Computed values of band gaps for crystals of space group Amm2

Calculations with r2SCAN+rVV10 in VASP give the band gaps listed below for 7 crystals of space group Amm2. The geometries used here come from a relaxation carried out beforehand with PBEsol. Unlike the other columns, the mean atomic mass is not calculated but taken from the formula.

```
crystal    mean atomic mass (u)  band gap (eV)
Mg10ZnAs                   31.9           0.00
BaSrTi2O6                  41.7           2.39
BaSrZr2O6                  50.3           3.81
BaSrHf2O6                  67.8           4.25
FePtB2                     68.1           0.00
TaNbB2                     73.9           0.00
CsPbBr3                   116.0           2.10
```

The series BaSrTi2O6 2.39 eV, BaSrZr2O6 3.81 eV, BaSrHf2O6 4.25 eV exchanges one element for the next heavier member of its group. At each step, the band gap becomes larger. Within this table, the band gap and the mean atomic mass appear to be unrelated. Among the crystals listed, 3 contain oxygen. Their mean band gap is 3.48 eV, compared with 0.53 eV for the rest.